This table lists the density and volume per atom of 10 crystals of three elements, calculated with rev-vdW-DF2 in VASP. No calculation is needed for the mean atomic mass, since the formula fixes it.

| crystal | density (g/cm³) | mean atomic mass (u) | volume per atom (Å³) |
|---|---|---|---|
| B8PN7 (Fmm2) | 2.293 | 13 | 9.755 |
| Cu2SO4 (P2/c) | 4.067 | 32 | 13.017 |
| NbMnBr6 (P-31m) | 4.558 | 78 | 28.565 |
| W2S3O3 (Cmm2) | 4.567 | 64 | 23.264 |
| CrBrO (Pmmn) | 4.711 | 49 | 17.377 |
| AlIn2Se3 (P1) | 4.846 | 82 | 28.185 |
| TaNb3Se8 (R3m) | 6.912 | 91 | 21.851 |
| Pb3SeO6 (P2_1/m) | 7.609 | 80 | 17.384 |
| PtMoSe4 (P-6m2) | 8.026 | 101 | 20.928 |
| TaPtTe4 (P2/m) | 9.017 | 148 | 27.207 |

TaPtTe4 comes out on top for density with 9.017 g/cm³, while B8PN7 sits at the bottom with 2.293 g/cm³. There is a general tendency here: the mean atomic mass is mostly higher where the density is higher. CrBrO and NbMnBr6 go against the trend. With 4.711 g/cm³ against 4.558 g/cm³, CrBrO has the higher density, yet its mean atomic mass of 49 u is lower than the 78 u of NbMnBr6. The volume per atom explains why NbMnBr6 is less dense than CrBrO despite its heavier atoms: 28.565 Å³ for NbMnBr6 against 17.377 Å³ for CrBrO. With density equal to mean atomic mass over volume per atom, the extra room wins out over the higher mass. For the 4 crystals that contain selenium, the mean density comes to 6.848 g/cm³. The remaining crystals average 4.869 g/cm³.